This table gives the mean nearest-neighbour distances of 11 crystals of two elements, as obtained from rSCAN calculations carried out in VASP. No calculation is needed for the mean atomic mass, which follows from the formula.

```
crystal	mean atomic mass (u)	mean nearest-neighbour distance (Å)
HgTe (P3_221)	164	2.7243
SnBi (rock salt)	164	3.1612
BiAs (R3m)	142	2.8220
Ag3Sb (P6_3/mmc)	111	2.7832
AlOs (CsCl type)	109	2.5957
Cu3Au (Cu3Au type)	97	2.6432
NbMo (Cmmm)	94	2.7765
V3Ge (Pm-3n)	56	2.4362
NbN (I4_1md)	53	2.2325
Mg2Ge (antifluorite)	40	2.7547
AlN (zinc blende)	20	1.8885
```

Looking down the table, one sees that the mean nearest-neighbour distance mostly follows the mean atomic mass: crystals with a higher mean atomic mass usually have a larger mean nearest-neighbour distance. The trend does not hold for AlOs and Mg2Ge. Although AlOs has the higher mean atomic mass of the two (109 u against 40 u), its mean nearest-neighbour distance is smaller than that of Mg2Ge (2.5957 Å against 2.7547 Å). Among the crystals in the table, SnBi has the largest mean nearest-neighbour distance (3.1612 Å) and AlN has the smallest mean nearest-neighbour distance (1.8885 Å).